Computed values for crystals that contain ruthenium: volume per atom, net spin moment per atom and formation energy

The volume per atom, net spin moment per atom and formation energy of 10 crystals that contain ruthenium are shown below. They were computed with SIESTA at the revPBE level.

```
crystal             volume per atom (Å³)  net moment per atom (μB)  formation energy (eV/atom)
BaSrZrRuO6 (F-43m)                14.016                      0.20                       -2.49
Ba2ZrRuO6 (Fm-3m)                 14.349                      0.20                       -2.49
SrCaRu2O6 (Imm2)                  12.367                      0.37                       -1.76
AlRuBi2O6 (P4/mmm)                12.101                      0.12                       -1.23
Ba2NbRuO6 (Fm-3m)                 13.805                      0.10                       -2.46
SrRu2PbO6 (Imm2)                  12.859                      0.35                       -1.32
Ca2NbRuO6 (I4/m)                  12.337                      0.10                       -2.41
BaSrRu2O6 (Imm2)                  13.158                      0.37                       -1.74
Sr2ZrRuO6 (I4/m)                  13.582                      0.20                       -2.49
Sr2NbRuO6 (I4/m)                  13.041                      0.10                       -2.47
```

Crystals with a higher formation energy mostly have a smaller volume per atom. Compare SrRu2PbO6 and Ca2NbRuO6. The formation energy is -1.32 eV/atom for SrRu2PbO6 and -2.41 eV/atom for Ca2NbRuO6. The volume per atom is 12.859 Å³ for SrRu2PbO6 and 12.337 Å³ for Ca2NbRuO6. So SrRu2PbO6 has the higher formation energy but the larger volume per atom. The 3 crystals that contain zirconium have a mean volume per atom of 13.982 Å³. The others have a mean of 12.810 Å³. Among these crystals, the volume per atom is largest for Ba2ZrRuO6 and smallest for AlRuBi2O6. The values are 14.349 Å³ and 12.101 Å³.

Volumes calculated with revPBE are usually slightly larger than measured, so the densities come out slightly too low.